**Table of lattice parameter a and Debye temperature, crystals with the spinel structure**

Set: 7 crystals with the spinel structure. Quantities: lattice parameter a and Debye temperature. Source: PBE calculations in Quantum ESPRESSO.

| crystal | a (Å) | elastic Debye temperature (K) |
|---|---|---|
| ZnAl2O4 | 8.181 | 735.0 |
| ZnGa2O4 | 8.449 | 542.9 |
| CdAl2O4 | 8.482 | 552.1 |
| ZnIn2O4 | 9.030 | 422.3 |
| Sc2CdO4 | 9.069 | 484.4 |
| In2CdO4 | 9.304 | 353.8 |
| Al2CdTe4 | 11.906 | 199.2 |

A higher Debye temperature usually goes with a smaller lattice parameter a in this table. CdAl2O4 goes against this. Its Debye temperature is higher than that of ZnGa2O4 (552.1 K against 542.9 K). Yet its lattice parameter a is larger (8.482 Å against 8.449 Å).